## Elastic constant C13 and Poisson's ratio of crystals that contain selenium

We use SIESTA with LDA to calculate the elastic constant C13 and Poisson's ratio of 11 crystals that contain selenium. The table shows the results.

```
crystal,C13 (GPa),Poisson's ratio
Hg3Te2Se (I-4m2),50.41,0.3847
AlGaSe3 (R-3),47.48,0.3346
RbLiSe (P4/nmm),18.10,0.2781
Cd5Se4S (R3m),46.45,0.3816
ZrSeS (P3m1),12.91,0.2168
Bi4Te3Se3 (R-3m),35.03,0.2654
NaCuSe (P4/nmm),36.55,0.2894
Pb3Te2Se (P-3m1),41.61,0.2597
Re2SeS3 (P3m1),35.37,0.2292
ZnGeSe (P3m1),55.48,0.2786
InAgSe2 (I-42d),57.75,0.3988
```

Most crystals follow one pattern here: the higher the Poisson's ratio, the higher the elastic constant C13. Compared with ZnGeSe, Cd5Se4S goes against the trend. It has a higher Poisson's ratio, 0.3816 instead of 0.2786, and still its elastic constant C13 of 46.45 GPa is lower than the 55.48 GPa of ZnGeSe. The same happens with RbLiSe and Pb3Te2Se. RbLiSe has the higher Poisson's ratio, at 0.2781 compared with 0.2597 for Pb3Te2Se, but its elastic constant C13 is lower, at 18.10 GPa against 41.61 GPa. InAgSe2 has the highest elastic constant C13 in the table (57.75 GPa), and ZrSeS has the lowest elastic constant C13 (12.91 GPa). The Poisson's ratio is almost the same for RbLiSe (0.2781) and ZnGeSe (0.2786). Their elastic constants C13, 18.10 GPa and 55.48 GPa, are clearly different.